The table lists 12 films that contain lutetium. For each one it gives the mean nearest-neighbour distance, surface energy and work function. All values were calculated with PBEsol in GPAW.

```
crystal          crystal structure    film  mean nearest-neighbour distance (Å)  surface energy (J/m²)  work function (eV)
LuY(10-10)                    R-3m   5.0 Å                               3.2175                   1.24                 3.2
Lu2InPd2(100)               P4/mbm  11.3 Å                               2.7954                   1.47                 3.4
LuAl3(10-10)              P6_3/mmc  10.5 Å                               2.8171                   1.32                 3.6
LuYAgOs(110)                 F-43m   9.7 Å                               2.8424                   1.42                 3.6
Lu2Al2SiGe(100)               Imm2   7.9 Å                               2.5903                   1.22                 3.7
LuAlNiRe(110)                F-43m   6.7 Å                               2.6053                   1.69                 3.9
LuInCu2(110)               Heusler   6.8 Å                               2.7411                   1.44                 4.0
LuBi(001)                rock salt   6.1 Å                               3.0666                   0.56                 4.1
LuGa3(111)              Cu3Au type  12.0 Å                               2.8646                   1.10                 4.2
LuAuSn(110)           half-Heusler   7.0 Å                               2.8192                   1.41                 4.2
LuNi2B2C(100)               I4/mmm   3.4 Å                               1.7938                   2.45                 4.6
LuOs2Si2(100)               I4/mmm   8.2 Å                               2.4960                   2.68                 4.7
```

The mean nearest-neighbour distance spans from 1.7938 Å for LuNi2B2C(100) to 3.2175 Å for LuY(10-10). Compare the surface energy and mean nearest-neighbour distance columns. Mostly, where the surface energy is higher, the mean nearest-neighbour distance is smaller. Compare LuYAgOs(110) (surface energy 1.42 J/m², mean nearest-neighbour distance 2.8424 Å) with Lu2Al2SiGe(100) (surface energy 1.22 J/m², mean nearest-neighbour distance 2.5903 Å). LuYAgOs(110) has the higher surface energy, yet the larger mean nearest-neighbour distance.